# Minimum direct gap and mean nearest-neighbour distance: films with (001) faces

Here are 8 films with (001) faces. The minimum direct gap and mean nearest-neighbour distance in each row come from PBE calculations run in VASP.

```json
[
  {"crystal": "KI(001)", "crystal structure": "rock salt", "film": "7.2 Å", "minimum direct gap (eV)": 3.97, "mean nearest-neighbour distance (Å)": 3.5398},
  {"crystal": "SnTe(001)", "crystal structure": "rock salt", "film": "9.6 Å", "minimum direct gap (eV)": 0.37, "mean nearest-neighbour distance (Å)": 3.1014},
  {"crystal": "KSbS2(001)", "crystal structure": "C2/c", "film": "8.9 Å", "minimum direct gap (eV)": 1.47, "mean nearest-neighbour distance (Å)": 2.6353},
  {"crystal": "LaScO3(001)", "crystal structure": "Pnma", "film": "11.4 Å", "minimum direct gap (eV)": 3.61, "mean nearest-neighbour distance (Å)": 2.1371},
  {"crystal": "MgO(001)", "crystal structure": "rock salt", "film": "6.4 Å", "minimum direct gap (eV)": 3.43, "mean nearest-neighbour distance (Å)": 2.1131},
  {"crystal": "ZrTiO4(001)", "crystal structure": "P2_1", "film": "5.1 Å", "minimum direct gap (eV)": 2.79, "mean nearest-neighbour distance (Å)": 1.9424},
  {"crystal": "MgHf2O5(001)", "crystal structure": "Cmcm", "film": "5.2 Å", "minimum direct gap (eV)": 3.62, "mean nearest-neighbour distance (Å)": 1.9360},
  {"crystal": "ZnP2O6(001)", "crystal structure": "C2/c", "film": "9.5 Å", "minimum direct gap (eV)": 2.42, "mean nearest-neighbour distance (Å)": 1.5770}
]
```

The mean nearest-neighbour distance ranges from 1.5770 Å for ZnP2O6(001) up to 3.5398 Å for KI(001). The minimum direct gap and the mean nearest-neighbour distance vary here without any clear connection.